## Computed formation energy, mean nearest-neighbour distance and density for crystals of space group P-3m1

Each of the 7 crystals of space group P-3m1 below appears with its formation energy, mean nearest-neighbour distance and density. The values come from calculations with SevenNet-0 in SevenNet.

```
crystal     formation energy (eV/atom)  mean nearest-neighbour distance (Å)  density (g/cm³)
Ba2TiVS6                        -1.538                               2.5979            4.058
LiAg5F6                         -1.283                               2.4108            6.466
Cs3Sn2PbI9                      -1.107                               3.4029            4.353
AlGaCu2S4                       -0.527                               2.2315            3.771
SrZn2Sb2                        -0.490                               2.8624            5.473
CaZn2Sb2                        -0.459                               2.8259            5.226
Co2NiW3                          0.011                               2.4995           15.174
```

At the top of the range in mean nearest-neighbour distance stands Cs3Sn2PbI9 with 3.4029 Å. At the bottom stands AlGaCu2S4 with 2.2315 Å. Knowing the mean nearest-neighbour distance of a crystal here tells little about its formation energy.